**Table of maximum zone-centre phonon frequency without LO shift and density for crystals of space group P-62m**

For 16 crystals of space group P-62m, the maximum zone-centre phonon frequency without LO shift and density were calculated with SevenNet-l3i5 in SevenNet 0.13.0 and collected in the table below. No calculation was needed for the mean atomic mass, which followed from the formula.

```
crystal      max. phonon at Γ, no LO shift (cm⁻¹)  mean atomic mass (u)  density (g/cm³)
ZrHfW2Si2                                     554                 115.6             11.5
Ta2NbP3                                       362                  91.3              9.5
Ta5VN6                                        661                  86.6             12.7
NiPdGe                                        251                  79.2              9.5
KNa2Te3                                       129                  78.0              3.5
Ru2P                                          452                  77.7              9.6
Ta4V2C3N3                                     704                  75.3             12.0
Zr3Al3Ag2Pd                                   334                  75.2              6.7
Ti2Ta4C3N3                                    717                  74.8             11.3
Zr3Al3PdRh2                                   300                  74.1              7.0
ZrCuP                                         277                  61.9              6.8
Co2NiPdP2                                     468                  57.5              8.0
Mg4AsBr5                                      302                  57.2              3.2
FeCuP                                         448                  50.1              7.0
K5LiSe3                                       385                  48.8              2.3
Y3CF5                                         425                  41.5              4.8
```

- The maximum zone-centre phonon frequency without LO shift ranged from 129 cm⁻¹ for KNa2Te3 to 717 cm⁻¹ for Ti2Ta4C3N3.
- A higher density tended to go with a higher maximum zone-centre phonon frequency without LO shift in this table.
- NiPdGe and Y3CF5 did not fit this. The density of NiPdGe was higher (9.5 g/cm³ against 4.8 g/cm³), but its maximum zone-centre phonon frequency without LO shift, 251 cm⁻¹, was lower than the 425 cm⁻¹ of Y3CF5.
- The 3 crystals that contain nitrogen averaged 694 cm⁻¹ in maximum zone-centre phonon frequency without LO shift, while all other crystals averaged 361 cm⁻¹.